### Computed bulk moduli for crystals with the cubic perovskite structure

The following table gives the bulk moduli of 7 crystals with the cubic perovskite structure, as calculated with PBE+SOC in the unnamed plane-wave code. Values of the mean atomic mass were taken from the chemical formula and did not come from the calculations.

```
crystal	mean atomic mass (u)	bulk modulus (GPa)
LaAlO3	43	192
BaZrO3	55	150
PbTiO3	61	173
BaSnO3	61	133
CsPbF3	79	39
CsPbBr3	116	18
CsPbI3	144	14
```

Crystals with a higher mean atomic mass generally had a lower bulk modulus. An exception to this tendency was PbTiO3: its mean atomic mass was higher than that of BaZrO3 (61 u against 55 u), yet its bulk modulus was higher (173 GPa against 150 GPa).